**Volume per atom, effective electron mass, band gap and density for crystals that contain tantalum**

Each row is one of 7 crystals that contain tantalum. The columns hold volume per atom, effective electron mass, band gap and density. The values come from PBEsol calculations run in VASP 6.6.1.

| crystal | structure | volume per atom (Å³) | electron mass (mₑ) | band gap (eV) | density (g/cm³) |
|---|---|---|---|---|---|
| TaSb2PO10 | Amm2 | 14.70 | 0.48 | 1.143 | 5.0 |
| ScTaGe2O6 | Amm2 | 13.23 | 0.55 | 2.845 | 5.9 |
| Rb3Ta3B2O12 | P-62m | 13.38 | 0.53 | 2.631 | 6.3 |
| LuTa2AlO8 | P2 | 11.18 | 2.23 | 3.675 | 8.6 |
| LuTaO4 | Immm | 12.75 | 1.48 | 2.991 | 9.1 |
| Ta3N5 | Cmcm | 12.71 | 0.39 | 1.119 | 10.0 |
| TaAlPt | half-Heusler | 18.09 | 0.14 | 0.554 | 12.3 |

In this table, effective electron mass and band gap put the crystals in the same order without exception.

Expect the PBEsol band gaps to be somewhat low. Measured gaps are usually larger.